The data set covers 10 crystals of three elements. Their volume per atom, band gap and density are computed values, from PBE calculations run in the unnamed plane-wave code. The column giving mean atomic mass is obtained from each formula and is not an outcome of the calculations.

\begin{tabular}{lrrrrr}
\hline
crystal & structure & volume per atom (Å³) & mean atomic mass (u) & band gap (eV) & density (g/cm³) \\
\hline
Mg3Te2O & P-62m & 41.15 & 57.4 & 1.15 & 2.3 \\
Al5InAs6 & R3 & 24.37 & 58.3 & 1.34 & 4.0 \\
Mg5ZnO6 & P-3m1 & 9.71 & 23.6 & 3.30 & 4.0 \\
BaHgI4 & P2/m & 50.77 & 140.9 & 1.28 & 4.6 \\
Sc2AlAs3 & P6/mmm & 20.22 & 56.9 & 0.00 & 4.7 \\
GaAl3N4 & P4/mmm & 8.77 & 25.8 & 2.33 & 4.9 \\
Sc5SbSe2 & Cmcm & 20.64 & 63.1 & 0.00 & 5.1 \\
Nb3CdB & Pm-3m & 23.80 & 80.4 & 0.00 & 5.6 \\
In2Sb3O & P-4m2 & 26.32 & 101.8 & 0.00 & 6.4 \\
Hf3NbO & R-3m & 24.65 & 128.9 & 0.00 & 8.7 \\
\hline
\end{tabular}

Crystals with a larger band gap generally have a lower density, although the pattern is not without exceptions. GaAl3N4 and Mg3Te2O go against this tendency. The band gap of GaAl3N4 is larger (2.33 eV compared with 1.15 eV), but its density, at 4.9 g/cm³, is higher than the 2.3 g/cm³ of Mg3Te2O.

As is usual with PBE, the calculated volumes are likely to be a little larger than measured ones, and the densities correspondingly a little low.